## Table of calculated minimum direct gap and formation energy: crystals that contain tin

The table collects the calculated minimum direct gap and formation energy of 10 crystals that contain tin, obtained with r2SCAN+D3(BJ) as implemented in GPAW 26.7.0. No calculation is required for the mean atomic mass, which is determined by the formula.

| crystal | minimum direct gap (eV) | formation energy (eV/atom) | mean atomic mass (u) |
|---|---|---|---|
| Mg2CdSn5O8 (Pm) | 1.172 | −1.6342 | 55.2 |
| ZnSnO2 (P2_1/m) | 1.699 | −1.3495 | 54.0 |
| ZnSn2O3 (Cmm2) | 1.555 | −1.3031 | 58.5 |
| HfSnS4 (P2/m) | 1.118 | −1.1952 | 70.9 |
| Zr2PtSnS8 (C2/m) | 1.232 | −1.1413 | 62.7 |
| PtSnS4 (P3m1) | 1.719 | −0.5486 | 73.7 |
| GeSnSe4 (P2/m) | 0.531 | −0.2937 | 84.5 |
| GeSnTeSe (P-6m2) | 0.933 | −0.1429 | 99.5 |
| ZnSnN2 (P2_1/c) | 0.510 | −0.0658 | 53.0 |
| SnPbAs2 (R3m) | 0.678 | −0.0125 | 118.9 |

Values of the formation energy range from −1.6342 eV/atom for Mg2CdSn5O8 to −0.0125 eV/atom for SnPbAs2. Across the table, a higher formation energy mostly coincides with a smaller minimum direct gap.

The tendency does not hold for PtSnS4 and Mg2CdSn5O8. With a formation energy of −0.5486 eV/atom, PtSnS4 exceeds Mg2CdSn5O8 (−1.6342 eV/atom), but its minimum direct gap, 1.719 eV, is larger than that of Mg2CdSn5O8, 1.172 eV. The 3 crystals that contain oxygen have a mean formation energy of −1.4289 eV/atom, compared with −0.4857 eV/atom for the remaining crystals.